A computational survey of change in volume per atom, substitution energy and distance to the site's neighbours in niobium-doped crystals that contain sulfur

The table below summarises the change in volume per atom, substitution energy and distance to the site's neighbours of 8 niobium-doped crystals that contain sulfur. All values were obtained from r2SCAN+D3(BJ) calculations performed in the unnamed code.

```
crystal     crystal structure                      defect  change in volume (%)  substitution energy (eV)  mean distance to neighbours (Å)
Zr2TiSe4S2               P3m1  Nb-doped, cell of 36 atoms                 -1.63                      1.92                            2.609
W2Se3S                   P3m1  Nb-doped, cell of 24 atoms                  0.50                     -1.13                            2.507
TaS2                     R-3m  Nb-doped, cell of 24 atoms                  0.00                      0.00                            2.478
TiS2                CdI2 type  Nb-doped, cell of 27 atoms                  0.05                      1.04                            2.450
SiS2                CdI2 type  Nb-doped, cell of 27 atoms                  2.45                     -0.31                            2.451
MoSeS                   P-6m2  Nb-doped, cell of 24 atoms                  0.41                     -0.96                            2.451
WMoSeS3                  P3m1  Nb-doped, cell of 24 atoms                  0.36                     -1.01                            2.446
Hf3Te2S4                 P3m1  Nb-doped, cell of 36 atoms                 -1.22                      2.61                            2.530
```

Nb-doped Hf3Te2S4 shows the highest substitution energy of the set (2.61 eV). At the other end lies Nb-doped W2Se3S, with -1.13 eV. A higher substitution energy is, for the most part, accompanied by a smaller change in volume per atom. One exception is Nb-doped SiS2 relative to Nb-doped WMoSeS3. The substitution energy is -0.31 eV for Nb-doped SiS2 and -1.01 eV for Nb-doped WMoSeS3, but the change in volume per atom of Nb-doped SiS2, 2.45 %, is larger than the 0.36 % of Nb-doped WMoSeS3. The defects considered are neutral, with formation energies referenced to exchange of atoms with the elemental phases.